### Calculated minimum direct gap and mean nearest-neighbour distance of crystals that contain cadmium

Using LDA in CP2K 2026.2, we obtained the minimum direct gap and mean nearest-neighbour distance of 10 crystals that contain cadmium. The table shows them.

| crystal | structure | minimum direct gap (eV) | mean nearest-neighbour distance (Å) |
|---|---|---|---|
| CdAs2O6 | P-31m | 2.44 | 1.8892 |
| MgCdSeS | Pmm2 | 1.44 | 2.4982 |
| MgCdSe2 | P6_3mc | 1.15 | 2.5790 |
| Cd4Pb2Se3S3 | P3m1 | 0.93 | 2.5944 |
| ZnCd3Se4 | P-43m | 0.54 | 2.5024 |
| CdS | NiAs type | 0.48 | 2.7050 |
| CdSnP2 | I-42d | 0.48 | 2.5013 |
| Cd5Se4S | R3m | 0.39 | 2.5825 |
| MgZnCdHg3Te6 | P1 | 0.24 | 2.7132 |
| CdAg2SiTe4 | I-42m | 0.23 | 2.6161 |

The mean nearest-neighbour distance largely runs against the minimum direct gap. Crystals with a larger minimum direct gap mostly show a smaller mean nearest-neighbour distance. Compare Cd4Pb2Se3S3 with CdSnP2. The minimum direct gap of Cd4Pb2Se3S3 is larger, at 0.93 eV against 0.48 eV. But its mean nearest-neighbour distance is larger, at 2.5944 Å against 2.5013 Å. The mean nearest-neighbour distance is largest for MgZnCdHg3Te6, at 2.7132 Å, and smallest for CdAs2O6, at 1.8892 Å.